## Formation energy and band gap for crystals of space group Cm that contain sulfur

The formation energy and band gap below were calculated for 12 crystals of space group Cm that contain sulfur with r2SCAN, using VASP.

```
crystal,formation energy (eV/atom),band gap (eV)
HfSnS4,-0.9409,0.538
Cu2HgSnSe3S,-0.3464,0.000
Hf5SN5O,-2.1062,0.000
Hf5Se3S,-1.1128,0.000
Mg3Zn2HgSe2S4,-1.1228,1.786
Cd7Te3Se3S,-0.5241,0.000
Mg5TeSe3S,-1.3717,2.176
Mg5HgSe2S4,-1.3622,2.059
Ge3Sb2Te3Se2S,-0.0820,0.498
Ti4TeSe2S5,-1.3505,0.000
MgZn4HgSe2S4,-0.9007,1.532
Ge2Bi2Te3S2,-0.1185,0.800
```

No clear link between formation energy and band gap appears here. Mg5HgSe2S4 and Ti4TeSe2S5 have nearly the same formation energy (-1.3622 eV/atom and -1.3505 eV/atom) but clearly different band gaps (2.059 eV and 0.000 eV).